This log entry collects the elastic constant C33, c-axis thermal expansion coefficient at 300 K and longitudinal speed of sound of 12 crystals of space group P3m1, calculated at the PET-OMAD-S level in UPET.

```
crystal    C33 (GPa)  c-axis thermal expansion coefficient at 300 K (×10⁻⁶/K)  longitudinal speed of sound (km/s)
In2SbAs        87.69                                                     -6.2                                3.57
Ga2SbAs       116.92                                                      1.8                                4.09
SiSn          106.55                                                      6.6                                4.56
In2PN         173.17                                                     14.0                                4.84
AlCuAg        208.26                                                      4.5                                4.87
Al4SbAs3      125.52                                                      7.7                                5.17
Al2GaAs2P     137.16                                                      2.8                                5.64
AlGa2P3       156.95                                                      4.5                                6.25
Si5Ge         165.08                                                      2.1                                7.18
GaBPN         425.48                                                      4.1                                8.28
ScAl2N3       362.17                                                      1.0                                9.01
AlBPN         384.71                                                      2.2                               10.00
```

Sorting by elastic constant C33 roughly sorts by longitudinal speed of sound as well, with a higher elastic constant C33 usually meaning a higher longitudinal speed of sound. Compared with Al2GaAs2P, In2PN has a higher elastic constant C33, 173.17 GPa against 137.16 GPa, and nevertheless a lower longitudinal speed of sound, 4.84 km/s against 5.64 km/s.